Table of density, minimum direct gap and mean nearest-neighbour distance: crystals of four elements

VASP 6.6.1 calculations with rev-vdW-DF2 gave the density, minimum direct gap and mean nearest-neighbour distance of the 13 crystals of four elements set out in the table. Mean atomic masses are worked out from the formulae alone and are not part of the computed results.

```json
[
  {"crystal": "MgSi2GeO6 (R3)", "density (g/cm³)": 3.5, "mean atomic mass (u)": 24.91, "minimum direct gap (eV)": 3.40, "mean nearest-neighbour distance (Å)": 1.819},
  {"crystal": "AlBAsN (Amm2)", "density (g/cm³)": 3.2, "mean atomic mass (u)": 31.68, "minimum direct gap (eV)": 2.21, "mean nearest-neighbour distance (Å)": 1.675},
  {"crystal": "WSiGeO6 (P2)", "density (g/cm³)": 4.2, "mean atomic mass (u)": 42.28, "minimum direct gap (eV)": 2.82, "mean nearest-neighbour distance (Å)": 1.694},
  {"crystal": "Ti2GePbO6 (P4mm)", "density (g/cm³)": 6.0, "mean atomic mass (u)": 47.16, "minimum direct gap (eV)": 2.50, "mean nearest-neighbour distance (Å)": 1.956},
  {"crystal": "MgGe2Sn3O6 (P4mm)", "density (g/cm³)": 5.1, "mean atomic mass (u)": 51.81, "minimum direct gap (eV)": 1.98, "mean nearest-neighbour distance (Å)": 2.124},
  {"crystal": "WMoBr4O4 (Pm)", "density (g/cm³)": 4.4, "mean atomic mass (u)": 66.34, "minimum direct gap (eV)": 1.00, "mean nearest-neighbour distance (Å)": 2.056},
  {"crystal": "InGe2BiS5 (P3m1)", "density (g/cm³)": 5.2, "mean atomic mass (u)": 69.93, "minimum direct gap (eV)": 0.74, "mean nearest-neighbour distance (Å)": 2.672},
  {"crystal": "Ga8Te2Se3S3 (Cm)", "density (g/cm³)": 4.7, "mean atomic mass (u)": 71.63, "minimum direct gap (eV)": 0.69, "mean nearest-neighbour distance (Å)": 2.453},
  {"crystal": "Zr2Sn3Se5S5 (P3m1)", "density (g/cm³)": 5.0, "mean atomic mass (u)": 72.92, "minimum direct gap (eV)": 0.89, "mean nearest-neighbour distance (Å)": 2.643},
  {"crystal": "Mo4Te2Se3S3 (P3m1)", "density (g/cm³)": 6.5, "mean atomic mass (u)": 81.01, "minimum direct gap (eV)": 0.80, "mean nearest-neighbour distance (Å)": 2.524},
  {"crystal": "ZrHfSnSe6 (P3m1)", "density (g/cm³)": 6.2, "mean atomic mass (u)": 95.81, "minimum direct gap (eV)": 0.87, "mean nearest-neighbour distance (Å)": 2.703},
  {"crystal": "WMo3Te6Se2 (Pm)", "density (g/cm³)": 8.0, "mean atomic mass (u)": 116.27, "minimum direct gap (eV)": 0.84, "mean nearest-neighbour distance (Å)": 2.639},
  {"crystal": "W2Mo2Te7S (Pm)", "density (g/cm³)": 8.4, "mean atomic mass (u)": 123.74, "minimum direct gap (eV)": 0.78, "mean nearest-neighbour distance (Å)": 2.652}
]
```

- Mean atomic mass and density broadly go together here: a higher mean atomic mass usually comes with a higher density.
- It does not hold for Ga8Te2Se3S3 against Ti2GePbO6: mean atomic mass 71.63 u against 47.16 u, but density 4.7 g/cm³ against 6.0 g/cm³, so the density of Ga8Te2Se3S3 is lower.
- Volume per atom explains it: 25.291 Å³ for Ga8Te2Se3S3 and 13.021 Å³ for Ti2GePbO6. That difference outweighs the heavier atoms of Ga8Te2Se3S3, so Ga8Te2Se3S3 ends up the less dense of the two.
- The highest density in the table belongs to W2Mo2Te7S (8.4 g/cm³), and the lowest to AlBAsN (3.2 g/cm³).
- Splitting the table, the 4 crystals that contain tellurium average 6.9 g/cm³ in density, and the rest average 4.8 g/cm³.